Below you'll find the Young's modulus and Poisson's ratio of 8 crystals of space group Pmm2. Everything was calculated in UPET at the PET-MAD-S 1.6 level. Just to be clear, the mean atomic mass comes from the formula, not from the calculations.

| crystal | Young's modulus (GPa) | mean atomic mass (u) | Poisson's ratio |
|---|---|---|---|
| Al2SbAs | 84 | 62.7 | 0.2580 |
| TlCuSeS | 53 | 94.7 | 0.3573 |
| Y2ScZn8In | 99 | 71.7 | 0.2725 |
| AlGaSbN | 97 | 58.1 | 0.3055 |
| InCuSeS | 61 | 72.3 | 0.3425 |
| AlGaAsN | 150 | 46.4 | 0.2672 |
| AlGaInAsP2 | 98 | 58.1 | 0.2636 |
| AlGaBiN | 75 | 79.9 | 0.3297 |

AlGaAsN has the highest Young's modulus here, 150 GPa. At the other end is TlCuSeS, with 53 GPa. Crystals with a higher mean atomic mass mostly have a lower Young's modulus. It doesn't hold for Y2ScZn8In compared with AlGaSbN. Its mean atomic mass is higher (71.7 u against 58.1 u), yet its Young's modulus, at 99 GPa, is higher than that of AlGaSbN, at 97 GPa.